# The volume per atom and effective hole mass of crystals of space group Pmn2_1

I ran PBEsol calculations in Quantum ESPRESSO for 9 crystals of space group Pmn2_1, and the table collects the resulting volume per atom and effective hole mass.

```
crystal    volume per atom (Å³)  hole mass (mₑ)
Li3AsO4                  10.534            2.84
TaVO5                    12.882            2.31
RbNaLi2O2                15.684            1.82
SnSiO4                    9.941            1.58
GaInS2                   21.308            0.44
Al2AsP                   21.618            0.34
Al2SbAs                  25.842            0.33
AlInP2                   22.692            0.30
In2SeS                   24.275            0.28
```

I see a general tendency for the volume per atom to be smaller when the effective hole mass is larger. It is a tendency, not a law. The rule does not hold for TaVO5 compared with SnSiO4. Its effective hole mass is larger (2.31 mₑ versus 1.58 mₑ), but its volume per atom is larger (12.882 Å³ versus 9.941 Å³).

Splitting the table in two, I get a mean volume per atom of 12.260 Å³ for the 4 crystals that contain oxygen and of 23.147 Å³ for the rest. Al2SbAs has the largest volume per atom here (25.842 Å³), while SnSiO4 sits at the other end with 9.941 Å³.